The table below lists electron affinity and minimum direct gap for 13 films with (100) faces, calculated with WC in SIESTA. Before these calculations, all crystal structures were relaxed with PBE.

```
crystal         crystal structure    film  electron affinity (eV)  minimum direct gap (eV)
Sr2TiSnO6(100)               I4/m  11.3 Å                    3.46                     2.61
Ga5Sb4As(100)                Imm2   4.3 Å                    3.75                     1.37
In5As2P3(100)               I-4m2   8.6 Å                    3.91                     1.06
LaNbSi2O8(100)              I-4m2   3.5 Å                    5.49                     1.14
MgCd4TeS4(100)              I-4m2   8.6 Å                    3.94                     1.26
LaClO(100)                 P4/nmm   6.2 Å                    1.45                     4.04
GaIn4Bi5(100)               I-4m2   4.8 Å                    3.69                     0.63
HfO2(100)                P4_2/nmc   5.4 Å                    2.02                     2.62
LaAlO3(100)                I4/mcm   5.4 Å                    1.88                     3.83
ZrHfO4(100)                  P2_1  15.3 Å                    3.70                     3.39
GaIn2As2N(100)               Imm2   3.9 Å                    3.80                     1.67
ZrO2(100)                P4_2/nmc   7.2 Å                    2.52                     3.52
PdSeS(100)                 Pca2_1  11.7 Å                    4.59                     0.60
```

Sorting by minimum direct gap roughly reverses the order by electron affinity, with a larger minimum direct gap usually meaning a smaller electron affinity. MgCd4TeS4(100) and GaIn4Bi5(100) do not fit the tendency. The minimum direct gap of MgCd4TeS4(100) is larger (1.26 eV against 0.63 eV), while its electron affinity is larger (3.94 eV against 3.69 eV). Another case of this kind concerns ZrHfO4(100) and Sr2TiSnO6(100). Of the two, ZrHfO4(100) has the larger minimum direct gap, 3.39 eV as opposed to 2.61 eV, whereas its electron affinity is larger: 3.70 eV against 3.46 eV for Sr2TiSnO6(100). Electron affinity ranges from 1.45 eV for LaClO(100) to 5.49 eV for LaNbSi2O8(100). 7 of the crystals contain oxygen. Their mean electron affinity is 2.93 eV, compared with 3.95 eV for the rest.